Table of minimum optical phonon frequency and volume per atom across crystals of space group P4/mmm

The following table gives calculated minimum optical phonon frequency and volume per atom for 11 crystals of space group P4/mmm. The calculations used PBEsol and were carried out in the unnamed plane-wave code.

| crystal | min. optical phonon at Γ (cm⁻¹) | volume per atom (Å³) |
|---|---|---|
| Ti5Ir3 | 75.7 | 14.83 |
| Zn2CdCu | 81.7 | 14.68 |
| K3Ta2NbS9 | 14.7 | 22.26 |
| Ti5Al4Cu | 82.3 | 15.35 |
| LaLu2YO6 | -256.8 | 14.54 |
| MnFe2Co | 210.7 | 10.82 |
| TaRu | 140.1 | 15.50 |
| Ti2GePbO6 | -208.3 | 11.67 |
| NbV3 | 156.1 | 14.15 |
| Al5AgWMo | 62.5 | 15.17 |
| Ti2InW | 122.8 | 17.00 |

The volume per atom spans a range from 10.82 Å³ for MnFe2Co up to 22.26 Å³ for K3Ta2NbS9. In this table, minimum optical phonon frequency and volume per atom show no clear relation to each other. A reminder for anyone new to these tables: phonon frequencies printed as negative numbers are imaginary frequencies. Their presence tells us that the structure is not stable in this form.